Effective electron mass, mean nearest-neighbour distance and band gap across a set of crystals that contain germanium

The table below lists the effective electron mass, mean nearest-neighbour distance and band gap of 11 crystals that contain germanium, all calculated with r2SCAN+D3(BJ) in VASP.

| crystal | electron mass (mₑ) | mean nearest-neighbour distance (Å) | band gap (eV) |
|---|---|---|---|
| GePbP2 (P3m1) | 0.32 | 2.4059 | 0.4 |
| CrGeTe3 (R-3) | 0.36 | 2.5834 | 0.5 |
| GeSnSe2S2 (Pm) | 0.46 | 2.5126 | 0.6 |
| Ge2SnPb3P6 (P31m) | 0.33 | 2.4373 | 0.6 |
| GeSnS4 (P3m1) | 0.40 | 2.4897 | 0.9 |
| GePbBr6 (P312) | 0.92 | 2.5652 | 1.3 |
| Al2Ge4O11 (P-1) | 0.44 | 1.7370 | 2.9 |
| MgGeN2 (Pna2_1) | 0.26 | 1.9142 | 3.3 |
| Ge3Sb2O9 (P6_3/m) | 1.05 | 1.7780 | 3.6 |
| Ge3Bi2O9 (P6_3/m) | 0.86 | 1.8000 | 3.6 |
| GeO2 (P6_222) | 0.39 | 1.7286 | 4.0 |

In most cases, the crystal with the larger band gap has the smaller mean nearest-neighbour distance. A counterexample is found in GePbBr6 and GePbP2: 1.3 eV against 0.4 eV in band gap, so GePbBr6 has the larger band gap, but 2.5652 Å against 2.4059 Å in mean nearest-neighbour distance, so its mean nearest-neighbour distance is larger. Of the crystals in the table, CrGeTe3 has the largest mean nearest-neighbour distance, 2.5834 Å, and GeO2 has the smallest, 1.7286 Å.